The table lists defect formation energy and outward shift of the neighbours for 8 strontium vacancies, all calculated with PBEsol in the unnamed plane-wave code.

| crystal | crystal structure | defect | defect formation energy (eV) | mean outward shift of neighbours (Å) |
|---|---|---|---|---|
| SrCaF4 | P4/mmm | Sr vacancy, cell of 47 atoms | 13.8 | 0.1 |
| BaSrTi2O6 | R3m | Sr vacancy, cell of 39 atoms | 8.9 | 0.1 |
| Sr2HfTiO6 | I4/m | Sr vacancy, cell of 39 atoms | 8.9 | 0.1 |
| Sr3GeO5 | P-43m | Sr vacancy, cell of 35 atoms | 7.6 | 0.2 |
| Sr2AlMoO6 | Fm-3m | Sr vacancy, cell of 39 atoms | 4.1 | 0.1 |
| Sr2Ca2Sb2O | Imm2 | Sr vacancy (10-fold site), cell of 34 atoms | 4.0 | 0.0 |
| SrCu2Sb2 | P4/nmm | Sr vacancy, cell of 29 atoms | 3.4 | 0.0 |
| SrZn2Sb2 | P-3m1 | Sr vacancy, cell of 29 atoms | 3.3 | -0.1 |

Looking down the defect formation energy column, the values run from 3.3 eV for the Sr vacancy in SrZn2Sb2 to 13.8 eV for the Sr vacancy in SrCaF4. There is a general tendency for a larger outward shift of the neighbours to come with a higher defect formation energy. Not every pair follows the tendency. The outward shift of the neighbours of the Sr vacancy in Sr3GeO5 is larger than that of the Sr vacancy in SrCaF4 (0.2 Å versus 0.1 Å), while its defect formation energy of 7.6 eV is lower than the 13.8 eV of the Sr vacancy in SrCaF4. Those that contain antimony, 3 in number, average a defect formation energy of 3.6 eV. For the other crystals the mean is 8.7 eV. For the defect energies, atoms are exchanged with the pure elements and the defects are neutral.